Calculated longitudinal speed of sound, mean nearest-neighbour distance, bulk modulus and Poisson's ratio for crystals of four elements

In this experiment 13 crystals of four elements were calculated with PET-OMAD-S in UPET, and their longitudinal speed of sound, mean nearest-neighbour distance, bulk modulus and Poisson's ratio are set out below.

| crystal | structure | longitudinal speed of sound (km/s) | mean nearest-neighbour distance (Å) | bulk modulus (GPa) | Poisson's ratio |
|---|---|---|---|---|---|
| In7Cu2Ag2Au | P2 | 3.00 | 2.7757 | 71.43 | 0.4367 |
| Zr3WSi5Ge3 | P2 | 6.09 | 2.6400 | 136.70 | 0.2189 |
| Zr2AlRh4Bi | R-3m | 4.32 | 2.6287 | 147.62 | 0.3946 |
| ZnAlSbTe | R3m | 4.13 | 2.6264 | 49.08 | 0.2689 |
| Cd2Hg3Se2S3 | R3m | 3.29 | 2.5579 | 55.05 | 0.3827 |
| ZnCd3HgSe5 | Cc | 3.52 | 2.5392 | 53.56 | 0.3560 |
| GaInSeS | P2_1 | 3.22 | 2.4747 | 29.85 | 0.2275 |
| HfSi5Ge5C | Cm | 5.31 | 2.2423 | 87.90 | 0.3215 |
| MgZnW2N4 | Imm2 | 6.48 | 2.1229 | 259.60 | 0.2571 |
| Nb2Si4Ge3C3 | P3m1 | 5.94 | 2.1179 | 114.03 | 0.3508 |
| SrGaGeH | P3m1 | 4.24 | 2.1128 | 48.96 | 0.2251 |
| Ta2VCN2 | Pm | 6.40 | 2.0582 | 277.69 | 0.2686 |
| V4AgBiO12 | P-1 | 4.14 | 1.7708 | 41.80 | 0.2470 |

The highest bulk modulus belongs to Ta2VCN2 (277.69 GPa) and the lowest to GaInSeS (29.85 GPa). The longitudinal speed of sound and the bulk modulus broadly go together: crystals whose longitudinal speed of sound is higher mostly have a higher bulk modulus. V4AgBiO12 and In7Cu2Ag2Au do not fit the pattern. With 4.14 km/s, V4AgBiO12 has a higher longitudinal speed of sound than In7Cu2Ag2Au with 3.00 km/s, yet the bulk modulus of V4AgBiO12 (41.80 GPa) is lower than that of In7Cu2Ag2Au (71.43 GPa). Averaged over the 3 crystals that contain selenium, the bulk modulus is 46.15 GPa, against 123.48 GPa for the others.